Calculations with r2SCAN+rVV10 in VASP gave the effective hole mass and band gap of 9 crystals of three elements. The table shows the results. These calculations start from structures relaxed beforehand with r2SCAN. The mean atomic mass is set by the formula of each crystal. The calculations do not affect it.

| crystal | hole mass (mₑ) | band gap (eV) | mean atomic mass (u) |
|---|---|---|---|
| MgHg2Te3 (I-4m2) | 0.1 | 0.5 | 134.71 |
| Ga3InP4 (P-4m2) | 0.2 | 1.7 | 55.99 |
| Yb4Se3S (Pm-3m) | 0.4 | 2.3 | 120.15 |
| YScN2 (Pmmn) | 0.4 | 0.4 | 40.47 |
| ZrSnO3 (P4mm) | 0.5 | 1.5 | 51.59 |
| CsMgI3 (P6_3/mmc) | 1.0 | 3.7 | 107.58 |
| YAlO3 (P6_3/mmc) | 1.2 | 4.3 | 32.78 |
| FeSbO3 (R3m) | 1.4 | 1.7 | 45.12 |
| MgTiO3 (Cm) | 1.6 | 2.9 | 24.03 |

There is an inverse trend between the effective hole mass and the mean atomic mass. Crystals with a larger effective hole mass mostly show a lower mean atomic mass. An exception is CsMgI3. Its effective hole mass of 1.0 mₑ is larger than the 0.4 mₑ of YScN2. Its mean atomic mass of 107.58 u is higher than the 40.47 u of YScN2.